Table of elastic constant C44, minimum optical phonon frequency, formation energy and longitudinal speed of sound: crystals of space group R-3m

For 9 crystals of space group R-3m we have calculated the elastic constant C44, minimum optical phonon frequency, formation energy and longitudinal speed of sound with r2SCAN, and the runs were done in VASP 6.6.1. The results are tabulated below.

```
crystal    C44 (GPa)  min. optical phonon at Γ (cm⁻¹)  formation energy (eV/atom)  longitudinal speed of sound (km/s)
AlCuO2          41.9                           160.07                     −2.3378                                 7.8
ScInN2          91.8                           136.39                     −1.0555                                 7.4
SiGe            57.1                            83.77                      0.0177                                 6.6
ScTlSe2         29.3                            44.94                     −1.4630                                 3.6
InBiTe2         35.9                            38.99                     −0.2916                                 3.0
BaSiF6          18.6                           −35.89                     −3.8424                                 4.8
BaGeF6          19.2                           −45.50                     −3.3777                                 4.5
Ir3Pb2Se2       43.2                           −60.87                     −0.0921                                 3.4
Rh3Ge2Se2       54.1                           −83.01                     −0.2534                                 4.8
```

Formation energy and elastic constant C44 broadly go together here: a higher formation energy usually comes with a higher elastic constant C44. It does not hold for Ir3Pb2Se2 against ScInN2: formation energy −0.0921 eV/atom against −1.0555 eV/atom, but elastic constant C44 43.2 GPa against 91.8 GPa, so the elastic constant C44 of Ir3Pb2Se2 is lower. The elastic constant C44 is highest for ScInN2 (91.8 GPa) and lowest for BaSiF6 (18.6 GPa). Where the table gives a phonon frequency below zero, read it as imaginary: the structure is not stable in this form.